**Calculated densities of states near the Fermi level for crystals that contain arsenic**

For 11 crystals that contain arsenic, the densities of states near the Fermi level were calculated with r2SCAN+rVV10, using VASP. The results are collected in the table that follows. The crystal structures used here had previously been relaxed with PBEsol. The column for mean atomic mass stands apart from the others, since it is obtained from the formula alone.

| crystal | structure | DOS within 0.2 eV of the Fermi level (states/eV per atom) | mean atomic mass (u) |
|---|---|---|---|
| Ga2AsN | P3m1 | 0.122 | 57.09 |
| AlCd3Au3As | Pmm2 | 0.270 | 128.76 |
| BaPd2AsP | P4mm | 0.318 | 91.21 |
| ScGaAs2 | R-3m | 0.341 | 66.13 |
| BaLaPd4As4 | C2/m | 0.369 | 100.16 |
| ZnCo2As | Heusler | 0.384 | 64.54 |
| Sn6BiAs | R3m | 0.407 | 124.52 |
| Rh4SnAs | R-3m | 0.517 | 100.88 |
| Rh4PbAs | R-3m | 0.558 | 115.63 |
| Mn2AsCl | P3m1 | 0.567 | 55.06 |
| HgRuAs2 | R3m | 0.796 | 112.88 |

The density of states near the Fermi level does not appear to follow the mean atomic mass in any recognisable way here. It should be kept in mind that such calculations say nothing about whether every one of these crystals can be synthesised. Some are known only as theoretical structures.